**Minimum direct gap, maximum zone-centre phonon frequency without LO shift and minimum optical phonon frequency of crystals of space group I-4**

Listed below are the minimum direct gap, maximum zone-centre phonon frequency without LO shift and minimum optical phonon frequency of 7 crystals of space group I-4, as calculated with LDA in SIESTA 5.4.2. No calculation is needed for the mean atomic mass, which follows from the formula alone.

| crystal | minimum direct gap (eV) | mean atomic mass (u) | max. phonon at Γ, no LO shift (cm⁻¹) | min. optical phonon at Γ (cm⁻¹) |
|---|---|---|---|---|
| Zn2SiSnP4 | 1.429 | 50.2 | 469 | 88 |
| LiAl2AgTe4 | 1.960 | 84.9 | 344 | 36 |
| LiAl2AgSe4 | 2.191 | 60.6 | 378 | 43 |
| In2CuAgS4 | 0.249 | 66.2 | 329 | 50 |
| ZnIn2Te4 | 0.827 | 115.1 | 192 | 50 |
| Cu2ZnSnS4 | 0.267 | 54.9 | 352 | 77 |
| BaSrW2O8 | 4.373 | 60.1 | 935 | 58 |

The largest minimum direct gap in the table belongs to BaSrW2O8, at 4.373 eV, and the smallest to In2CuAgS4, at 0.249 eV. Sorting by minimum direct gap brings out a trend: the maximum zone-centre phonon frequency without LO shift is mostly higher where the minimum direct gap is larger, even if not in every case.

Against this tendency, LiAl2AgTe4 has a larger minimum direct gap than Zn2SiSnP4 (1.960 eV against 1.429 eV) but a lower maximum zone-centre phonon frequency without LO shift (344 cm⁻¹ against 469 cm⁻¹). A mean minimum direct gap of 0.841 eV is found for the 3 crystals that contain zinc, and one of 2.193 eV for all others.

As with any set of calculations of this kind, it remains open whether every crystal can be made. Some are known only on paper.